For 9 films with (100) faces that contain antimony, we calculated the mean nearest-neighbour distance and surface energy with PET-OMat-S, using UPET 0.3.1, and collect the results in the following table.

```
crystal         crystal structure    film  mean nearest-neighbour distance (Å)  surface energy (J/m²)
RuSb2(100)                   Pnnm   6.0 Å                                2.555                   1.53
CoSbS(100)                 Pmn2_1   7.3 Å                                2.250                   0.95
Ga3Sb2As(100)               I-4m2   8.5 Å                                2.584                   0.45
IrSbTe(100)                Pca2_1  12.8 Å                                2.622                   0.94
Ga2InSb2P(100)              I-4m2   8.5 Å                                2.575                   0.39
In2SbAs(100)               Pmn2_1   4.5 Å                                2.687                   0.32
NaZnSb(100)                P4/nmm  11.0 Å                                2.875                   0.31
AlGaInSb3(100)               Imm2  11.1 Å                                2.722                   0.43
Ga5Sb3As2(100)               Imm2   8.4 Å                                2.558                   0.45
```

Among the crystals in the table, NaZnSb(100) has the largest mean nearest-neighbour distance (2.875 Å) and CoSbS(100) has the smallest mean nearest-neighbour distance (2.250 Å). In most cases, a higher surface energy goes together with a smaller mean nearest-neighbour distance. The trend does not hold for IrSbTe(100) and Ga2InSb2P(100). Although IrSbTe(100) has the higher surface energy of the two (0.94 J/m² against 0.39 J/m²), its mean nearest-neighbour distance is larger than that of Ga2InSb2P(100) (2.622 Å against 2.575 Å).